The table that follows reports the formation energy and volume per atom of 10 crystals of four elements, each calculated with PBEsol in Quantum ESPRESSO. Calculations of this kind do not show whether all of these crystals can be made, and some of them exist only on paper.

\begin{tabular}{lrrr}
\hline
crystal & structure & formation energy (eV/atom) & volume per atom (Å³) \\
\hline
Mn2CoNiSb2 & R3m & -0.1194 & 15.98 \\
TiTaAlC & P-6m2 & -0.7162 & 13.79 \\
Cs2SnPbI6 & P4/m & -1.1588 & 46.16 \\
BaSrHgP2 & Cmc2\_1 & -0.9024 & 27.47 \\
Al2GaAsP2 & Imm2 & -0.4719 & 21.12 \\
Al4InSb2As3 & Cm & -0.2479 & 26.29 \\
RuMoSiC & P3m1 & -0.0229 & 11.81 \\
La3Sc3Tl2C2 & P-4m2 & -0.3859 & 22.68 \\
Li2NbVO6 & Fm-3m & -2.3222 & 11.01 \\
Sc3CuAu2Si3 & Amm2 & -0.8058 & 16.28 \\
\hline
\end{tabular}

Across these crystals, knowing the volume per atom says little about the formation energy. Among these crystals, Cs2SnPbI6 has the largest volume per atom at 46.16 Å³, while Li2NbVO6 has the smallest at 11.01 Å³.